**Computed elastic constant C44 and density for a set of crystals of space group P4/mmm**

The following table gathers calculated values of the elastic constant C44 and density for 14 crystals of space group P4/mmm. All of them come from MACE-MPA-0 calculations carried out in MACE 0.3.16. A word of caution is in order. Such calculations do not establish that all of these crystals can be made, and some exist only on paper.

| crystal | C44 (GPa) | density (g/cm³) |
|---|---|---|
| BaSrHfSnO6 | 82 | 7.14 |
| GaNi3Hg2 | 58 | 12.18 |
| MgCu3O4 | 65 | 6.07 |
| LiLaIn6 | 21 | 6.79 |
| HfTi2MoN4 | 61 | 8.48 |
| TiNb2Ru3 | 48 | 9.57 |
| TiAlAg2 | 72 | 7.20 |
| Fe3Co4Ni5 | 119 | 8.58 |
| Zn3Ni2Cu | 93 | 8.43 |
| CoCu9Pt2 | 91 | 11.22 |
| HfTiZnPd | 58 | 9.72 |
| TiTaW2 | 56 | 14.93 |
| TiRuPb2O6 | 67 | 8.63 |
| ErBi2ClO4 | 13 | 8.32 |

Knowing the elastic constant C44 of a crystal here tells us little about its density, since the two do not appear to be related in any clear way. The density spans a range from 6.07 g/cm³ for MgCu3O4 to 14.93 g/cm³ for TiTaW2. Averaged over the 4 crystals that contain oxygen, the density is 7.54 g/cm³, compared with 9.71 g/cm³ for the remaining ones.